# Crystals of two elements compared by volume per atom and density

For 11 crystals of two elements, the volume per atom and density listed here come from calculations with SVWN5, carried out in VASP. One column stands apart: the mean atomic mass is read off the formula, not obtained from the calculations.

| crystal | structure | mean atomic mass (u) | volume per atom (Å³) | density (g/cm³) |
|---|---|---|---|---|
| BP | zinc blende | 20.89 | 11.36 | 3.1 |
| TiO2 | I4_1/amd | 26.62 | 11.04 | 4.0 |
| NiO | rock salt | 37.35 | 8.27 | 7.5 |
| GaN | wurtzite | 41.87 | 11.04 | 6.3 |
| SnO2 | rutile | 50.24 | 11.89 | 7.0 |
| HfB2 | P6/mmm | 66.70 | 9.53 | 11.6 |
| CdS | zinc blende | 72.23 | 24.00 | 5.0 |
| CdSe | zinc blende | 95.69 | 27.26 | 5.8 |
| SnSe | Pnma | 98.84 | 25.16 | 6.5 |
| PbO | P4/nmm | 111.60 | 19.14 | 9.7 |
| SnTe | rock salt | 123.16 | 30.27 | 6.8 |

There is a general trend linking the two properties. Crystals whose volume per atom is larger mostly have a mean atomic mass that is higher too. The comparison between BP and HfB2 breaks the pattern. The volume per atom is 11.36 Å³ for BP and 9.53 Å³ for HfB2, but the mean atomic mass of BP, 20.89 u, is lower than the 66.70 u found for HfB2. The 3 crystals in the table that contain tin have a mean volume per atom of 22.44 Å³, compared with 15.21 Å³ for the rest. The volume per atom spans a range from 8.27 Å³ for NiO up to 30.27 Å³ for SnTe.